Formation energy and minimum optical phonon frequency of crystals that contain tin

Below are 10 crystals that contain tin with their formation energy and minimum optical phonon frequency. The values come from calculations with PBEsol, run in the unnamed plane-wave code.

| crystal | formation energy (eV/atom) | min. optical phonon at Γ (cm⁻¹) |
|---|---|---|
| ZrHfSn2O6 (P4/mmm) | -2.3998 | -183 |
| NiCu2Sn (Amm2) | -0.0883 | 89 |
| CoCu2Au3Sn6 (P-3m1) | -0.1340 | 39 |
| ZnCuAgSnS4 (I-4) | -0.4391 | 54 |
| GeSn2P4 (P2_1/m) | 0.2553 | -137 |
| InAuSn (R-3m) | -0.2108 | 35 |
| ZrNi2Sn (P6_3/mmc) | -0.5786 | 95 |
| Ag2AuPdSn2 (P4/nmm) | -0.2042 | 31 |
| SiSn (R3m) | 0.1915 | 32 |
| AuPtSn8 (C222) | -0.2305 | 40 |

The formation energy ranges from -2.3998 eV/atom for ZrHfSn2O6 to 0.2553 eV/atom for GeSn2P4. No clear tendency connects the minimum optical phonon frequency with the formation energy in these crystals. The table lists imaginary phonon frequencies as negative numbers. So a negative value shows that the structure is not stable in this form.